Here we turn to 9 point defects in crystals that contain cobalt, whose change in volume per atom, density of states near the Fermi level and maximum atomic spin moment were calculated with PBEsol. All calculations were made in the unnamed code, and the table below sets out the results.

\begin{tabular}{lrrrrr}
\hline
crystal & crystal structure & defect & change in volume (\%) & DOS within 0.4 eV of the Fermi level (states/eV per atom) & max. spin moment of an atom (μB) \\
\hline
LaTbCo4 & F-43m & Y-doped, cell of 24 atoms & 0.5 & 1.961 & 5.84 \\
CoSi & CsCl type & 6.25\% In & 4.6 & 0.741 & 0.48 \\
FeCo2Ge & Heusler & Ga-doped, cell of 32 atoms & 0.0 & 1.051 & 2.82 \\
Co & hcp & 6.25\% Ge & 1.2 & 1.010 & 1.61 \\
Co6Ru & C2/m & 4.17\% Al & 0.8 & 1.425 & 1.60 \\
MgCo2 & P6\_3/mmc & Pt-doped, cell of 36 atoms & 1.5 & 1.107 & 1.36 \\
Co5Ni4 & I4/mmm & Au-doped, cell of 27 atoms & 2.6 & 1.078 & 1.70 \\
TaCo2 & cubic Laves & Rh-doped, cell of 24 atoms & 1.6 & 1.383 & 0.35 \\
CoRu & P3m1 & 6.25\% Fe & 0.1 & 1.149 & 1.81 \\
\hline
\end{tabular}

As a broad tendency, the crystals with the larger change in volume per atom are those with the smaller maximum atomic spin moment, but the tendency admits exceptions. One departure from the rule is found in Au-doped Co5Ni4, whose change in volume per atom of 2.6 % is larger than the 0.8 % of Co6Ru with 4.17% Al, while its maximum atomic spin moment of 1.70 μB is larger than the 1.60 μB of Co6Ru with 4.17% Al. The maximum atomic spin moment spans a range from 0.35 μB for Rh-doped TaCo2 up to 5.84 μB for Y-doped LaTbCo4.